Comparing crystals with the zinc-blende structure by volume per atom and density

Using r2SCAN in the unnamed plane-wave code, we calculated the volume per atom and density of 19 crystals with the zinc-blende structure, and the results are collected in the table below. The mean atomic mass is given by the formula of each crystal, not by the calculations.

| crystal | volume per atom (Å³) | density (g/cm³) | mean atomic mass (u) |
|---|---|---|---|
| AuBi | 32.34 | 10.4 | 202.97 |
| IrBi | 28.04 | 11.9 | 200.60 |
| VAu | 23.97 | 8.6 | 123.96 |
| PtP | 18.86 | 10.0 | 113.03 |
| RhSb | 25.09 | 7.4 | 112.34 |
| PbO | 21.92 | 8.5 | 111.60 |
| BBi | 20.68 | 8.8 | 109.89 |
| WS | 25.92 | 6.9 | 107.95 |
| NbSb | 30.80 | 5.8 | 107.33 |
| SbAs | 34.14 | 4.8 | 98.34 |
| CoSn | 23.89 | 6.2 | 88.82 |
| RbBr | 57.94 | 2.4 | 82.69 |
| MnAs | 23.40 | 4.6 | 64.93 |
| InN | 15.62 | 6.8 | 64.41 |
| YP | 31.09 | 3.2 | 59.94 |
| TiCo | 18.21 | 4.9 | 53.40 |
| AlP | 20.56 | 2.3 | 28.98 |
| BeS | 14.43 | 2.4 | 20.54 |
| BN | 5.88 | 3.5 | 12.41 |

Of all the crystals here, IrBi has the highest density, at 11.9 g/cm³, and AlP the lowest density, at 2.3 g/cm³. On the whole, crystals with a higher density also have a higher mean atomic mass, though the rule is not strict.

One pair that breaks the pattern is InN and SbAs. Although InN has a higher density (6.8 g/cm³, compared with 4.8 g/cm³ for SbAs), its mean atomic mass is lower (64.41 u, compared with 98.34 u). Because density is the mean atomic mass divided by the volume per atom, a looser packing can cancel out heavier atoms. That is what happens with SbAs: its volume per atom is 34.14 Å³, against 15.62 Å³ for InN, so it is the less dense crystal.